# Calculated formation energy, bulk modulus, shear modulus and mean nearest-neighbour distance of crystals that contain gold

For 9 crystals that contain gold, the formation energy, bulk modulus, shear modulus and mean nearest-neighbour distance were calculated with PET-OMat-S in UPET and are given below.

```
crystal             formation energy (eV/atom)  bulk modulus (GPa)  shear modulus (GPa)  mean nearest-neighbour distance (Å)
Al4AuPt (Cccm)                          -0.467                 116                22.81                               2.6481
In2AuSb2 (C2/c)                         -0.078                  58                17.58                               2.9030
AuPd3 (Cu3Au type)                      -0.066                 161                38.00                               2.8239
Ti2CoAuP2 (Pmn2_1)                      -0.701                 132                44.78                               2.4210
Ni3Au5Sn8 (P-3m1)                       -0.218                  83                27.41                               2.6714
AlIn3Au2 (Cmmm)                         -0.262                  66                19.16                               2.7426
Ni5AuSn2 (Amm2)                         -0.111                 155                51.92                               2.5983
CuAg3Au2Sn2 (Amm2)                      -0.020                  83                11.31                               2.8683
Al2Au (CdI2 type)                       -0.222                  97                41.29                               2.6908
```

Across the table, mean nearest-neighbour distance and formation energy largely rise together. The trend does not hold for AlIn3Au2 compared with Ni5AuSn2. With a mean nearest-neighbour distance of 2.7426 Å against 2.5983 Å, AlIn3Au2 still has the lower formation energy, -0.262 eV/atom against -0.111 eV/atom.